**Calculated band gaps for crystals of space group P4/nmm**

We calculate the band gaps of 9 crystals of space group P4/nmm with G0W0@PBEsol, running VASP, and collect the results in this table. A prior relaxation with PBE provides the crystal structures for these calculations. Unlike the other columns, the mean atomic mass follows from the formula rather than from the calculations.

```
crystal   band gap (eV)  mean atomic mass (u)
CsLiBrCl           6.38                  63.8
LaZnPO             1.45                  62.8
YInN2              1.34                  57.9
BaZnAsF            0.88                  74.2
ScInN2             1.65                  46.9
LaClO              6.89                  63.5
LaZnNO             2.26                  58.6
YClO               6.86                  46.8
BaZnPF             1.19                  63.2
```

In these data, the band gap does not follow the mean atomic mass in any clear way. The band gap ranges from 0.88 eV for BaZnAsF to 6.89 eV for LaClO. With mean atomic masses of 63.8 u and 63.2 u, CsLiBrCl and BaZnPF are almost alike in this respect. Their band gaps, 6.38 eV and 1.19 eV, are not.